# Computed values: mean nearest-neighbour distance, density and lattice parameter c of crystals of the NiAs type that contain tellurium

In this example, SevenNet 0.13.0 and SevenNet-l3i5 were used to calculate the mean nearest-neighbour distance, density and lattice parameter c for 7 crystals of the NiAs type that contain tellurium, and the results are collected in the table below. Strictly speaking, the mean atomic mass is not a result of these calculations but a value that follows from the formula.

| crystal | mean atomic mass (u) | mean nearest-neighbour distance (Å) | density (g/cm³) | c (Å) |
|---|---|---|---|---|
| NiTe | 93.15 | 2.65 | 8.367 | 5.271 |
| PtTe | 161.34 | 2.84 | 12.006 | 5.674 |
| PdTe | 117.01 | 2.83 | 8.789 | 5.746 |
| CrTe | 89.80 | 2.86 | 6.396 | 6.295 |
| MgTe | 75.95 | 2.99 | 4.715 | 6.919 |
| CdTe | 120.00 | 3.08 | 6.844 | 7.147 |
| ZrTe | 109.41 | 2.94 | 7.514 | 7.952 |

One trend stands out: when the mean nearest-neighbour distance is larger, the lattice parameter c is in most cases larger too. Looking closely, PtTe and PdTe do not fit the pattern. The mean nearest-neighbour distance is 2.84 Å for PtTe and 2.83 Å for PdTe, while the lattice parameter c is 5.674 Å for PtTe and 5.746 Å for PdTe, so the lattice parameter c of PtTe is smaller.

Looking down the column, CdTe has the largest mean nearest-neighbour distance in the table (3.08 Å), while NiTe has the smallest (2.65 Å). Here is a series in which only one element moves down its group: NiTe 2.65 Å, PdTe 2.83 Å, PtTe 2.84 Å. The mean nearest-neighbour distance grows with each step.